Calculated maximum atomic spin moment and degree of spin polarisation near the Fermi level of crystals of space group P3m1

LDA calculations in CP2K 2026.2 give the maximum atomic spin moment and degree of spin polarisation near the Fermi level of the 6 crystals of space group P3m1 listed here.

```
crystal     max. spin moment of an atom (μB)  degree of spin polarisation (%)
Co2Ni2SiGe                               0.1                                9
NiCu                                     0.4                               63
V2Se3S                                   0.6                               14
VMoTe2Se2                                0.8                               32
CoNiSbI                                  1.8                               33
VGe2SbTe5                                2.6                               90
```

Crystals with a larger maximum atomic spin moment mostly have a higher degree of spin polarisation near the Fermi level as well. One exception is VMoTe2Se2. Its maximum atomic spin moment is larger than that of NiCu, 0.8 μB against 0.4 μB, but its degree of spin polarisation near the Fermi level is lower, 32 % against 63 %. The largest maximum atomic spin moment in the table belongs to VGe2SbTe5, 2.6 μB, the smallest to Co2Ni2SiGe, 0.1 μB. Calculations of this kind do not show whether all these crystals can be made. Some exist only on paper.